# Table of densities of states near the Fermi level for crystals of three elements

The densities of states near the Fermi level in this table were calculated for 14 crystals of three elements with r2SCAN+rVV10. The calculations were run in VASP. Structural relaxation had been done earlier, with rev-vdW-DF2. The mean atomic mass is not a result of the calculations but follows directly from the formula.

| crystal | structure | DOS within 0.2 eV of the Fermi level (states/eV per atom) | mean atomic mass (u) |
|---|---|---|---|
| Tl4GeC2 | R3m | 0.346 | 130.60 |
| AlPN2 | Pmma | 0.228 | 21.49 |
| ScB3N4 | P-6m2 | 0.143 | 16.68 |
| NbVSe4 | P-6m2 | 0.501 | 76.62 |
| GePb5C4 | R3m | 0.183 | 115.67 |
| VPtTe4 | P2/m | 0.438 | 126.07 |
| PtReS4 | P2/m | 0.514 | 84.92 |
| NbPtTe4 | P2/m | 0.634 | 133.06 |
| WPBr | P-6m2 | 0.905 | 98.24 |
| Mn2AsP2 | P6_3/mmc | 0.697 | 49.35 |
| BSbN2 | Pmma | 0.415 | 40.15 |
| CdPbS2 | Cm | 0.028 | 95.93 |
| PdReS4 | P2/m | 0.559 | 70.14 |
| CdFeO2 | P4/mmm | 0.338 | 50.06 |

In this table, the mean atomic mass and the density of states near the Fermi level show no clear relation to each other. A similar mean atomic mass does not mean a similar density of states near the Fermi level here: Mn2AsP2 and CdFeO2 have mean atomic masses of 49.35 u and 50.06 u, but densities of states near the Fermi level of 0.697 states/eV per atom and 0.338 states/eV per atom.